Calculated mean nearest-neighbour distance and formation energy of crystals that contain tellurium

For 11 crystals that contain tellurium, the mean nearest-neighbour distance and formation energy were computed at the PBEsol level with the unnamed code. The results are collected in the table. The column of mean atomic masses is taken from the formulas and does not stem from the calculations.

\begin{tabular}{lrrr}
\hline
crystal & mean nearest-neighbour distance (Å) & formation energy (eV/atom) & mean atomic mass (u) \\
\hline
GaAgHg2Te4 (I-42m) & 2.699 & -0.184 & 136 \\
In2HgTe4 (Ama2) & 2.793 & -0.244 & 134 \\
MgPb2Te2Se (I4/mmm) & 2.872 & -0.535 & 129 \\
GeSn4Te5 (R-3m) & 3.092 & -0.248 & 119 \\
Cd2Pb2TeS3 (R3m) & 2.676 & -0.373 & 108 \\
Ge2SnTe3 (P-3m1) & 2.991 & -0.153 & 108 \\
MgCd2Te3 (Pm) & 2.796 & -0.526 & 105 \\
ZnCd3Te2S2 (Cmm2) & 2.506 & -0.488 & 90 \\
ScZn2Te3F (P-6m2) & 2.642 & -1.022 & 83 \\
Al4CdAs4Te (R3m) & 2.495 & -0.372 & 65 \\
Cr2WTeO12 (P4) & 1.765 & -1.464 & 38 \\
\hline
\end{tabular}

The largest mean nearest-neighbour distance in the table is found for GeSn4Te5 (3.092 Å), the smallest for Cr2WTeO12 (1.765 Å). Crystals with a higher mean atomic mass tend to have a larger mean nearest-neighbour distance as well. Against this trend, the mean nearest-neighbour distance of GaAgHg2Te4 (2.699 Å) is smaller than that of Ge2SnTe3 (2.991 Å), even though the mean atomic mass of GaAgHg2Te4 (136 u) is higher than that of Ge2SnTe3 (108 u). For In2HgTe4 relative to GeSn4Te5, too, the tendency is not observed. With 134 u against 119 u, the mean atomic mass of In2HgTe4 is higher, whereas its mean nearest-neighbour distance of 2.793 Å is smaller than the value of 3.092 Å found for GeSn4Te5.